This section records the elastic constant C11, maximum zone-centre phonon frequency without LO shift and transverse speed of sound calculated for 11 crystals of three elements. All values came from MACE-MPA-0 calculations carried out in MACE 0.3.16.

| crystal | structure | C11 (GPa) | max. phonon at Γ, no LO shift (cm⁻¹) | transverse speed of sound (km/s) |
|---|---|---|---|---|
| ZrTaN2 | P-3m1 | 476.37 | 396 | 3.4 |
| CoMoSi | half-Heusler | 352.39 | 287 | 3.6 |
| GaInO3 | R3c | 295.06 | 605 | 3.3 |
| Mg2In2O5 | P6_3/mmc | 192.42 | 645 | 2.9 |
| Pd4SiGe3 | I4mm | 172.93 | 285 | 1.9 |
| In2Ni3Au | I4mm | 123.26 | 204 | 1.4 |
| In5P4N | R3m | 113.74 | 510 | 2.4 |
| AuAsO2 | R-3m | 112.88 | 480 | 1.8 |
| CdGeAs2 | I-42d | 78.56 | 232 | 1.9 |
| Sc6TiTe2 | P-62m | 78.19 | 185 | 2.3 |
| CaLiBi | half-Heusler | 48.64 | 234 | 1.7 |

Of the crystals in the table, CoMoSi had the highest transverse speed of sound, at 3.6 km/s, and In2Ni3Au the lowest, at 1.4 km/s. The table showed a tendency for the elastic constant C11 to be higher in crystals where the transverse speed of sound was higher. One exception was Sc6TiTe2, whose transverse speed of sound of 2.3 km/s was higher than the 1.4 km/s of In2Ni3Au, while its elastic constant C11, 78.19 GPa, was lower than that of In2Ni3Au, 123.26 GPa.